### A comparison of Fermi velocity and bulk modulus among crystals that contain lithium

Using PBEsol calculations run in VASP 6.6.1, the Fermi velocity and bulk modulus were determined for 12 crystals that contain lithium. The results are shown below. Of the quantities in the table, the mean atomic mass is the one that follows from the formula rather than from a calculation.

| crystal | mean Fermi velocity (×10⁵ m/s) | mean atomic mass (u) | bulk modulus (GPa) |
|---|---|---|---|
| LiGaCdPt (F-43m) | 10.9 | 96.0 | 110.2 |
| Li2ZnIr (F-43m) | 6.0 | 67.9 | 95.6 |
| LiTiS2 (R-3m) | 3.5 | 29.7 | 71.5 |
| LiZr (CsCl type) | 3.3 | 49.1 | 60.9 |
| Li2AgGe (Heusler) | 10.1 | 48.6 | 53.4 |
| LiZn (Fd-3m) | 10.1 | 36.2 | 48.6 |
| LiCd (Fd-3m) | 10.4 | 59.7 | 41.4 |
| LiInS (P4/mmm) | 6.6 | 51.3 | 37.4 |
| Li3Ge (Fm-3m) | 7.7 | 23.4 | 34.8 |
| Li3Cd (Fm-3m) | 7.8 | 33.3 | 24.5 |
| Na2LiPb (F-43m) | 5.5 | 65.0 | 19.7 |
| NaLi3 (Fm-3m) | 8.2 | 11.0 | 12.0 |

The Fermi velocity ranges from 3.3 ×10⁵ m/s for LiZr to 10.9 ×10⁵ m/s for LiGaCdPt. Neither a rising nor a falling tendency of the mean atomic mass with the Fermi velocity can be made out in these data. Averaged over the 3 crystals that contain cadmium, the Fermi velocity is 9.7 ×10⁵ m/s, compared with 6.8 ×10⁵ m/s for the others.